Below you'll find 12 crystals of two elements with their maximum atomic spin moments. These are calculated values. The method was r2SCAN+rVV10, run in VASP. I took structures that had already been relaxed with rev-vdW-DF2. The mean atomic mass is not a result of the calculations. It follows from the formula.

```
crystal	structure	max. spin moment of an atom (μB)	mean atomic mass (u)
VTe2	P6_3/mmc	1.2	102.0
NiBr2	R-3m	1.5	72.8
MoTe2	Pa-3	2.2	117.0
FeSe	NiAs type	2.7	67.4
FeCl2	fluorite	3.6	42.2
FeSe	Cmme	2.7	67.4
CrCl3	R-3	3.0	39.6
MnI2	C2/m	4.5	102.9
CoBr2	CdI2 type	2.6	72.9
TiCl3	R-3	0.9	38.6
NiO	P4/nmm	0.9	37.3
FeTe	Cmme	2.7	91.7
```

There is no clear link between mean atomic mass and maximum atomic spin moment among these crystals. VTe2 has a mean atomic mass of 102.0 u and MnI2 one of 102.9 u, nearly the same. The maximum atomic spin moment is 1.2 μB for VTe2 but 4.5 μB for MnI2.